### Single layers: mean nearest-neighbour distance and minimum direct gap

The following 13 single layers were calculated with PBE, using CP2K. For each crystal the table shows the mean nearest-neighbour distance and minimum direct gap.

```
crystal	mean nearest-neighbour distance (Å)	minimum direct gap (eV)
GeIBr	2.9125	2.787
GeI2	3.0479	2.566
Al3GaIn2S9	2.3731	1.772
MoO2	2.0459	1.738
ZrPtSeS3	2.4566	1.274
WMoTe3S	2.5791	1.109
Sn4BrN4Cl3	2.3394	0.934
YGe2SbS5	2.6971	0.921
HfSnS4	2.5657	0.907
TiSnSeS3	2.5038	0.854
BAs	1.9572	0.770
LaYGeI2	3.0967	0.442
TaNbIn2P4Br4	2.5482	0.425
```

In this table there is no clear relation between the mean nearest-neighbour distance and the minimum direct gap. The minimum direct gap ranges from 0.425 eV for TaNbIn2P4Br4 to 2.787 eV for GeIBr. Averaged over the 3 crystals that contain iodine, the minimum direct gap is 1.932 eV. For the remaining crystals the mean is 1.070 eV.